The band gaps in this table rest on calculations with LDA (VWN) in FLEUR and cover 11 crystals that contain potassium. The calculations use crystal structures relaxed beforehand with another method, PBEsol. The formula of each crystal fixes its mean atomic mass, so this column is not a calculated result.

\begin{tabular}{lrr}
\hline
crystal & mean atomic mass (u) & band gap (eV) \\
\hline
KFeF3 (P4/mmm) & 30.39 & 0.0 \\
KMnF3 (cubic perovskite) & 30.21 & 1.1 \\
KCrH3 (cubic perovskite) & 18.82 & 0.0 \\
KNaTaNbO6 (Pmmm) & 43.19 & 1.8 \\
KCuH3 (cubic perovskite) & 21.13 & 0.0 \\
K3TeH (Pm-3m) & 49.18 & 2.8 \\
KTiS2 (P-3m1) & 37.77 & 0.0 \\
KMgF3 (cubic perovskite) & 24.08 & 7.0 \\
K2MgH4 (I4/mmm) & 15.22 & 3.2 \\
KCl (CsCl type) & 37.27 & 4.7 \\
K2TaNbO6 (I4mm) & 44.80 & 1.8 \\
\hline
\end{tabular}

The mean atomic mass hardly differs between KTiS2 and KCl, at 37.77 u and 37.27 u, while the band gap differs clearly, at 0.0 eV and 4.7 eV. No clear pattern connects the mean atomic masses in this table with the band gaps.